**Properties of films with (100) faces: mean nearest-neighbour distance, work function and surface energy**

The table lists the mean nearest-neighbour distance, work function and surface energy of 12 films with (100) faces, as calculated with r2SCAN in the unnamed code.

| crystal | crystal structure | film | mean nearest-neighbour distance (Å) | work function (eV) | surface energy (J/m²) |
|---|---|---|---|---|---|
| Sr2As(100) | I4/mmm | 7.1 Å | 3.2144 | 2.56 | 0.53 |
| Al4Cu3(100) | C2/m | 8.8 Å | 2.5645 | 4.39 | 1.09 |
| NiSi2(100) | I4/mcm | 11.0 Å | 2.3292 | 5.04 | 1.20 |
| CoAuSi2(100) | Pmn2_1 | 3.5 Å | 2.2157 | 4.78 | 1.25 |
| ThGaSi(100) | I-4m2 | 6.2 Å | 2.6495 | 3.77 | 1.26 |
| VAl3(100) | I4/mmm | 5.7 Å | 2.6455 | 4.46 | 2.10 |
| Al3NiRu(100) | I4mm | 7.6 Å | 2.4587 | 4.05 | 2.48 |
| VRh8(100) | I4/mmm | 8.0 Å | 2.5701 | 4.39 | 2.63 |
| PtRu3(100) | Imm2 | 5.4 Å | 2.5122 | 4.78 | 3.01 |
| VNi3(100) | I4/mmm | 5.3 Å | 2.4127 | 4.70 | 3.03 |
| Ta2Ni3(100) | P4/nmm | 9.4 Å | 2.4990 | 4.22 | 3.14 |
| WMo5(100) | P2/m | 5.4 Å | 2.5178 | 3.98 | 3.35 |

No clear relation between the mean nearest-neighbour distance and the surface energy is seen in this table.